# Computed values of lattice parameter c and elastic constant C11 for crystals of space group P6mm that contain germanium

This table records the lattice parameter c and elastic constant C11 calculated for 7 crystals of space group P6mm that contain germanium. UPET was used with PET-OMat-S throughout.

```
crystal      c (Å)  C11 (GPa)
YTa3Mn3Ge6    8.43     218.49
YHf3Mn3Ge6    8.41     151.29
YV3Mn3Ge6     8.30     253.24
ZrCo6SiGe5    7.77     294.94
HfCo6SiGe5    7.77     299.29
TiCo6Si3Ge3   7.61     314.71
VCo6Si3Ge3    7.58     300.80
```

In most cases, a larger lattice parameter c went with a lower elastic constant C11. One counterexample was YTa3Mn3Ge6, whose lattice parameter c of 8.43 Å was larger than that of YHf3Mn3Ge6, at 8.41 Å. Its elastic constant C11, 218.49 GPa, was nevertheless higher than the 151.29 GPa found for YHf3Mn3Ge6. No crystal in the table had an elastic constant C11 above that of TiCo6Si3Ge3, which was 314.71 GPa, or below that of YHf3Mn3Ge6, which was 151.29 GPa. Averaged over the 4 crystals that contain silicon, the elastic constant C11 was 302.44 GPa. For the rest it was 207.67 GPa. The lattice parameter c of YTa3Mn3Ge6, 8.43 Å, was close to that of YHf3Mn3Ge6, 8.41 Å. Their elastic constants C11 differed clearly, however: 218.49 GPa against 151.29 GPa.